# Minimum direct gap and electron affinity of films that contain oxygen

The table lists the minimum direct gap and electron affinity of 8 films that contain oxygen. The values were calculated with PBE in GPAW 26.7.0. Structure relaxation was done earlier, with PBEsol.

\begin{tabular}{lrrrr}
\hline
crystal & crystal structure & film & minimum direct gap (eV) & electron affinity (eV) \\
\hline
Sc2TiSiO7(010) & Cm & 13.0 Å & 3.730 & 2.52 \\
Mg2SnO4(010) & Pbam & 14.7 Å & 3.024 & 3.84 \\
TiGeO4(100) & Pmn2\_1 & 8.7 Å & 2.199 & 4.24 \\
HfTiO4(100) & C2 & 9.7 Å & 3.124 & 4.51 \\
Cd2SnO4(010) & Pbam & 5.0 Å & 0.881 & 4.74 \\
Zn3CdO4(010) & Cm & 6.6 Å & 1.178 & 4.82 \\
CaSb2O6(11-20) & P-31m & 5.3 Å & 1.821 & 5.33 \\
WTeO6(10-10) & R-3 & 7.3 Å & 0.860 & 6.81 \\
\hline
\end{tabular}

The electron affinity and the minimum direct gap tend to move in opposite directions. A larger electron affinity usually goes with a smaller minimum direct gap. CaSb2O6(11-20) goes against this tendency when set beside Cd2SnO4(010). Its electron affinity is larger (5.33 eV against 4.74 eV). Its minimum direct gap is larger (1.821 eV against 0.881 eV). WTeO6(10-10) has the largest electron affinity in the table (6.81 eV). The smallest belongs to Sc2TiSiO7(010) (2.52 eV).